## Table of distance to the site's neighbours, density of states near the Fermi level and substitution energy for niobium-doped crystals

The table lists the distance to the site's neighbours, density of states near the Fermi level and substitution energy of 7 niobium-doped crystals, calculated with PBEsol in the unnamed plane-wave code.

| crystal | crystal structure | defect | mean distance to neighbours (Å) | DOS within 0.4 eV of the Fermi level (states/eV per atom) | substitution energy (eV) |
|---|---|---|---|---|---|
| HfPt3 | P6_3/mmc | Nb-doped, cell of 32 atoms | 2.80 | 0.27 | 2.1 |
| Ti4O5 | I4/m | Nb-doped, cell of 36 atoms | 2.13 | 0.46 | 1.9 |
| HfSi2 | Cmcm | Nb-doped, cell of 30 atoms | 2.73 | 0.30 | 0.6 |
| VWN2 | Pmm2 | Nb-doped, cell of 32 atoms | 2.15 | 0.44 | 0.4 |
| TaMo | Cmmm | Nb-doped, cell of 32 atoms | 2.77 | 0.70 | 0.0 |
| Ta5Te2 | – | Nb-doped, sheet, cell of 28 atoms | 3.06 | 0.72 | 0.0 |
| Pt2W | Immm | Nb-doped, cell of 27 atoms | 2.78 | 0.51 | -1.2 |

A tendency is seen for the density of states near the Fermi level to be lower where the substitution energy is higher. An exception to this tendency is Nb-doped Ta5Te2: its substitution energy is higher than that of Nb-doped Pt2W (0.0 eV against -1.2 eV), yet its density of states near the Fermi level is higher (0.72 states/eV per atom against 0.51 states/eV per atom). The highest substitution energy in the table is found for Nb-doped HfPt3 (2.1 eV), the lowest for Nb-doped Pt2W (-1.2 eV). The defect energies are calculated for neutral defects, with atoms exchanged with the pure elements.